### Table of substitution energy and gap between filled and empty levels for point defects in crystals that contain oxygen

This table collects calculated values of substitution energy and gap between filled and empty levels for 8 point defects in crystals that contain oxygen. The calculations used PBEsol as implemented in VASP.

| crystal | crystal structure | defect | substitution energy (eV) | gap between filled and empty levels (eV) |
|---|---|---|---|---|
| TiO2 | P4_2/mnm | F-doped, cell of 24 atoms | -0.448 | 0.00 |
| SrLaAlO4 | I4mm | N-doped, cell of 35 atoms | 5.622 | 0.00 |
| InAgO2 | R-3m | Cl-doped, cell of 28 atoms | 1.995 | 0.00 |
| ScZnGaO4 | R3m | F-doped, cell of 28 atoms | 0.630 | 0.00 |
| HfO2 | P2_1/c | Cu-doped, cell of 24 atoms | 11.990 | 0.08 |
| GeO2 | P4_12_12 | Al-doped, cell of 24 atoms | -0.784 | 0.11 |
| KLiNb2O6 | C2 | Ti-doped, cell of 30 atoms | 1.292 | 0.95 |
| ScTaSiGeO8 | I-4m2 | Nb-doped, cell of 48 atoms | 0.643 | 3.31 |

Sorting the crystals by substitution energy leaves their gaps between filled and empty levels without a recognizable pattern.

All defects considered here carry no charge. Their energies are given for exchange of atoms with the pure elements.